# Computed change in volume per atom and distance to the site's neighbours for point defects in crystals that contain arsenic

The table lists the change in volume per atom and distance to the site's neighbours of 8 point defects in crystals that contain arsenic, calculated with PBEsol in VASP 6.6.1.

\begin{tabular}{lrrrr}
\hline
crystal & crystal structure & defect & change in volume (\%) & mean distance to neighbours (Å) \\
\hline
AlGa2SbAs2 & Cm & 12.5\% Ge & 0.01 & 2.4340 \\
Ga3AgAs2Se2 & P-4m2 & In-doped, cell of 32 atoms & 1.41 & 2.5990 \\
Ga3InAs4 & P3m1 & Sb-doped, cell of 48 atoms & 0.98 & 2.6180 \\
Al4As3P & Pmm2 & 12.5\% Pb & 4.45 & 2.7512 \\
Ga4AsN3 & P-43m & Ge-doped, cell of 32 atoms & 0.05 & 2.0323 \\
Al3InSb3As & R3m & Cd-doped, cell of 32 atoms & -0.66 & 2.7347 \\
Al2In2AsN3 & Pm & 16.7\% O & 1.44 & 1.8147 \\
AlGa3As2N2 & P3m1 & Si-doped, cell of 32 atoms & -0.81 & 2.3391 \\
\hline
\end{tabular}

Distance to the site's neighbours and change in volume per atom do not appear to be related in any clear way here. Among these crystals, Al4As3P with 12.5% Pb has the largest change in volume per atom (4.45 %) and Si-doped AlGa3As2N2 the smallest change in volume per atom (-0.81 %).